### Drude plasma energy, c-axis product of resistivity and mean free path and shear modulus for a set of crystals that contain titanium

The table below lists Drude plasma energy, c-axis product of resistivity and mean free path and shear modulus for 10 crystals that contain titanium, all calculated at the PBEsol level with VASP.

| crystal | Drude plasma energy (eV) | c-axis product of resistivity and mean free path (×10⁻¹⁶ Ω m²) | shear modulus (GPa) |
|---|---|---|---|
| Ti3Cu2Mo (P4/mmm) | 4.13 | 13.36 | 45 |
| TiTa2Mo3 (P4/mmm) | 7.55 | 6.07 | 56 |
| TiTaB2 (P4/mmm) | 6.32 | 9.01 | 136 |
| HfTi2C3 (P-3m1) | 3.60 | 21.38 | 184 |
| TiNbN (P3m1) | 2.42 | 24.11 | 112 |
| Ti3Cu2W (P4/mmm) | 4.14 | 12.79 | 51 |
| Ti2CuW (P4/mmm) | 4.79 | 9.42 | 60 |
| TiTaW2 (P4mm) | 6.75 | 7.11 | 75 |
| Ti3MoGe2 (P-3m1) | 3.38 | 10.33 | 45 |
| TiTa3Ru2 (P4/mmm) | 3.73 | 22.59 | 65 |

On average, the shear modulus comes to 49 GPa for the 3 crystals that contain molybdenum, against 98 GPa for the rest. In this table, shear modulus and c-axis product of resistivity and mean free path show no clear relation to each other.